Crystals of space group P3m1 that contain nitrogen: calculated lattice parameter a, formation energy, Fermi velocity and density of states near the Fermi level

The following table summarises calculated lattice parameter a, formation energy, Fermi velocity and density of states near the Fermi level for 8 crystals of space group P3m1 that contain nitrogen, obtained with LDA in VASP.

```
crystal,a (Å),formation energy (eV/atom),mean Fermi velocity (×10⁵ m/s),DOS within 0.2 eV of the Fermi level (states/eV per atom)
ZrWN,3.12,-0.92,6.40,0.3
TiWN,2.97,-1.07,5.49,0.4
TaVN,2.97,-1.11,4.81,0.5
In2SbN,3.85,0.21,4.51,0.4
In2AsN,3.83,0.04,3.65,0.2
TiMoCN,2.89,-0.97,3.16,0.5
ZrTaCN,3.05,-0.94,2.97,0.7
TaWN2,3.02,-0.70,2.82,0.7
```

The density of states near the Fermi level and the Fermi velocity broadly move in opposite directions. Where the density of states near the Fermi level is higher, the Fermi velocity is usually lower. A counterexample is provided by TiWN, whose density of states near the Fermi level of 0.4 states/eV per atom is higher than the 0.2 states/eV per atom of In2AsN, while its Fermi velocity of 5.49 ×10⁵ m/s is higher than that of In2AsN, which is 3.65 ×10⁵ m/s. Of the crystals listed, ZrWN has the highest Fermi velocity (6.40 ×10⁵ m/s), while the lowest Fermi velocity belongs to TaWN2 (2.82 ×10⁵ m/s).